For 13 crystals that contain sulfur, we calculated the longitudinal speed of sound and shear modulus with PET-OMat-S, using UPET 0.3.1, and the results are collected in the table below.

| crystal | longitudinal speed of sound (km/s) | shear modulus (GPa) |
|---|---|---|
| TlAgTeS (P1) | 2.930 | 12.7 |
| Ba2SnPbS4 (P2_1) | 2.997 | 13.5 |
| Mg2Cd2TeSeS2 (Amm2) | 4.025 | 15.5 |
| Nb2Pd3S8 (Pbam) | 3.210 | 16.2 |
| BaMoS3 (P6_3/mmc) | 3.900 | 16.8 |
| Sm2TeS2 (P-3m1) | 3.891 | 21.9 |
| MgZn2Cd2S5 (R3m) | 4.756 | 22.5 |
| Mg2ZrSnS6 (R3) | 5.422 | 25.9 |
| Al2CuAgS4 (I-4) | 5.426 | 26.1 |
| Cu2GeSe2S (Cmc2_1) | 4.388 | 26.7 |
| Zn5CdSeS5 (P3m1) | 4.832 | 28.9 |
| Zn5TeS4 (I-4m2) | 4.772 | 29.2 |
| WSnS4 (P-4m2) | 4.116 | 29.8 |

As a rule, though not without exceptions, a higher longitudinal speed of sound goes along with a higher shear modulus in this set. Compare Mg2ZrSnS6 with WSnS4. The longitudinal speed of sound is higher for Mg2ZrSnS6 (5.422 km/s against 4.116 km/s), but the shear modulus of Mg2ZrSnS6 is lower (25.9 GPa against 29.8 GPa). Averaged over the 3 crystals that contain zinc, the longitudinal speed of sound is 4.787 km/s, compared with 4.030 km/s for the remaining ones.